## Calculated minimum direct gap, ionisation energy and electron affinity of sheets that contain sulfur

Below are 9 sheets that contain sulfur with their minimum direct gap, ionisation energy and electron affinity, as calculated using GPAW with HSE06@PBE. Structures used here had been relaxed beforehand with r2SCAN+D3(BJ).

| crystal | form | minimum direct gap (eV) | ionisation energy (eV) | electron affinity (eV) |
|---|---|---|---|---|
| WS2 | single layer | 2.4 | 5.9 | 3.532 |
| Sb2S3 | 2 layers | 2.1 | 5.8 | 3.880 |
| Bi2Te2S | turned 180°, Te over Te | 1.4 | 5.5 | 4.329 |
| ZrS3 | 2 layers | 2.2 | 6.5 | 4.336 |
| SrBiS2F | 2 layers | 1.1 | 5.4 | 4.337 |
| HfPtS4 | 2 layers | 2.0 | 6.7 | 5.024 |
| Bi2S3 | parallel, S over a deeper S | 1.4 | 6.5 | 5.115 |
| ZrSn2S6 | 2 layers | 2.3 | 7.2 | 5.322 |
| HfSn3S8 | 2 layers | 1.9 | 7.4 | 5.550 |

As a general tendency, a larger electron affinity goes with a higher ionisation energy in this table. One exception: SrBiS2F has the larger electron affinity (4.337 eV against 3.532 eV for WS2), yet its ionisation energy (5.4 eV) is lower than that of WS2 (5.9 eV).